Calculated minimum direct gap, electron affinity and ionisation energy of films with (110) faces

We calculated the minimum direct gap, electron affinity and ionisation energy of 7 films with (110) faces at the r2SCAN level with VASP 6.6.1. The values are listed in the table below. Prior to these calculations, the geometries were optimised with PBEsol.

| crystal | crystal structure | film | minimum direct gap (eV) | electron affinity (eV) | ionisation energy (eV) |
|---|---|---|---|---|---|
| CdO(110) | – | 9 Å, Cd at the surface | 0.758 | 5.1 | 5.9 |
| InSb(110) | – | 12 Å, Sb at the surface | 0.940 | 3.9 | 4.7 |
| GeSn(110) | zinc blende | 8.6 Å, H-capped | 1.138 | 3.6 | 4.6 |
| MgO(110) | rock salt | 14.9 Å | 2.686 | 2.1 | 4.8 |
| CaHF(110) | half-Heusler | 11.5 Å | 4.889 | 0.5 | 5.1 |
| RbKCl2(110) | – | 9 Å, Rb at the surface | 5.162 | 0.8 | 5.9 |
| KCl(110) | – | 9 Å, K at the surface | 5.222 | 0.9 | 6.1 |

On the whole, the electron affinity tends to be smaller where the minimum direct gap is larger. KCl(110) and CaHF(110) provide a counterexample. The minimum direct gap of KCl(110) is larger (5.222 eV against 4.889 eV), but the electron affinity of KCl(110) is larger (0.9 eV against 0.5 eV).